Calculated minimum optical phonon frequency, product of resistivity and mean free path and maximum zone-centre phonon frequency without LO shift for a set of crystals that contain palladium

For 10 crystals that contain palladium, the minimum optical phonon frequency, product of resistivity and mean free path and maximum zone-centre phonon frequency without LO shift given below were computed with VASP at the PBEsol level.

```
crystal    structure  min. optical phonon at Γ (cm⁻¹)  resistivity × mean free path (×10⁻¹⁶ Ω m²)  max. phonon at Γ, no LO shift (cm⁻¹)
HgPd          P4/mmm                              126                                      12.294                                 167.0
InPd2Sb        P-6m2                              113                                      10.069                                 215.8
LaPd3     Cu3Au type                              103                                      18.641                                 160.3
PdSe       NiAs type                               88                                      12.224                                 191.0
PdIr3     Cu3Au type                              112                                       3.673                                 215.8
Mg3Pd2         P-3m1                              114                                      10.377                                 288.9
AuPdSnSb        P3m1                               66                                      11.585                                 187.4
Cu2PdH2       I4/mmm                              110                                      11.283                                1328.8
InAuPd2        P-3m1                               67                                      10.995                                 219.0
LaPd            Cmcm                               68                                      12.015                                 125.2
```

Of all entries, LaPd3 shows the largest product of resistivity and mean free path, 18.641 ×10⁻¹⁶ Ω m², whereas the product of resistivity and mean free path of PdIr3, 3.673 ×10⁻¹⁶ Ω m², is the smallest. Crystals with a higher maximum zone-centre phonon frequency without LO shift tend to have a smaller product of resistivity and mean free path. This tendency is not without exceptions. Although Cu2PdH2 has the higher maximum zone-centre phonon frequency without LO shift (1328.8 cm⁻¹ against 215.8 cm⁻¹ for PdIr3), its product of resistivity and mean free path of 11.283 ×10⁻¹⁶ Ω m² is larger than that of PdIr3, 3.673 ×10⁻¹⁶ Ω m². Another deviation is found for HgPd relative to LaPd. Despite a higher maximum zone-centre phonon frequency without LO shift (167.0 cm⁻¹ versus 125.2 cm⁻¹), HgPd has a product of resistivity and mean free path of 12.294 ×10⁻¹⁶ Ω m², which is larger than the 12.015 ×10⁻¹⁶ Ω m² obtained for LaPd. The comparison of PdIr3 with InAuPd2 is instructive: the maximum zone-centre phonon frequency without LO shift is practically equal (215.8 cm⁻¹ versus 219.0 cm⁻¹), while the product of resistivity and mean free path differs clearly (3.673 ×10⁻¹⁶ Ω m² versus 10.995 ×10⁻¹⁶ Ω m²).